This table gives calculated maximum gap near the Fermi level, maximum atomic spin moment, outward shift of the neighbours and maximum shift of a host atom of 10 point defects in crystals that contain oxygen. The calculations were done with r2SCAN+D3(BJ)-ATM in the unnamed code.

```
crystal    crystal structure                                      defect  max. gap near the Fermi level (eV)  max. spin moment of an atom (μB)  mean outward shift of neighbours (Å)  max. shift of a host atom (Å)
Zn2CdO3               P6_3mc  Zn vacancy (site 1 of 2), cell of 47 atoms                               0.486                             0.397                                 0.172                            0.2
Sr3GeO5                P-43m                Sr vacancy, cell of 35 atoms                               2.610                             0.889                                 0.236                            0.4
Zn3TeO6                   R3                Te vacancy, cell of 39 atoms                               1.544                             0.742                                 0.243                            0.4
SnSiO4                C222_1                Sn vacancy, cell of 23 atoms                               1.522                             0.686                                 0.247                            0.8
AlInO3                   R3c                Al vacancy, cell of 39 atoms                               2.624                             0.496                                 0.183                            0.4
GeO2                  P3_221                Ge vacancy, cell of 26 atoms                               1.826                             0.805                                -0.062                            0.2
ZrHf2TiO8              P-42m                Zr vacancy, cell of 47 atoms                               3.191                             0.334                                 0.211                            0.3
Al2O3                   C2/m  Al vacancy (6-fold site), cell of 29 atoms                               5.060                             0.605                                 0.197                            0.4
Sc2AlInO6                 R3                In vacancy, cell of 39 atoms                               3.730                             0.571                                 0.145                            0.3
GeSnO4                  Cmmm                Sn vacancy, cell of 23 atoms                               1.019                             0.733                                 0.042                            0.1
```

Compared crystal by crystal, maximum gap near the Fermi level and maximum atomic spin moment follow no recognizable pattern.